The effective electron mass and minimum direct gap of crystals that contain tantalum

The following table gives calculated values for 8 crystals that contain tantalum: the effective electron mass and minimum direct gap, obtained with WC in FLEUR. The crystal structures were relaxed beforehand with PBEsol. Of the listed quantities, the mean atomic mass is the one that does not depend on the calculations, since the formula determines it.

```json
[
  {"crystal": "TaNbN2", "structure": "Imm2", "mean atomic mass (u)": 75.47, "electron mass (mₑ)": 0.46, "minimum direct gap (eV)": 0.647},
  {"crystal": "Cs2TaNbO6", "structure": "Fm-3m", "mean atomic mass (u)": 63.57, "electron mass (mₑ)": 0.40, "minimum direct gap (eV)": 1.552},
  {"crystal": "TaCu3S4", "structure": "P-43m", "mean atomic mass (u)": 62.48, "electron mass (mₑ)": 1.24, "minimum direct gap (eV)": 2.282},
  {"crystal": "Ba2TaAlO6", "structure": "Fm-3m", "mean atomic mass (u)": 57.86, "electron mass (mₑ)": 0.84, "minimum direct gap (eV)": 3.670},
  {"crystal": "CaTa2O6", "structure": "P-31m", "mean atomic mass (u)": 55.33, "electron mass (mₑ)": 1.32, "minimum direct gap (eV)": 4.217},
  {"crystal": "K2TaNbO6", "structure": "Fm-3m", "mean atomic mass (u)": 44.80, "electron mass (mₑ)": 0.39, "minimum direct gap (eV)": 1.806},
  {"crystal": "KCaZrTaO6", "structure": "F-43m", "mean atomic mass (u)": 44.73, "electron mass (mₑ)": 0.46, "minimum direct gap (eV)": 2.728},
  {"crystal": "Li2TaSbO6", "structure": "R3", "mean atomic mass (u)": 41.26, "electron mass (mₑ)": 0.70, "minimum direct gap (eV)": 3.526}
]
```

On the whole, the effective electron mass and the minimum direct gap rise together: where the effective electron mass is larger, the minimum direct gap is mostly larger too. Not every pair follows the tendency. TaNbN2 has the larger effective electron mass (0.46 mₑ, compared with 0.39 mₑ for K2TaNbO6), yet its minimum direct gap is smaller (0.647 eV, compared with 1.806 eV).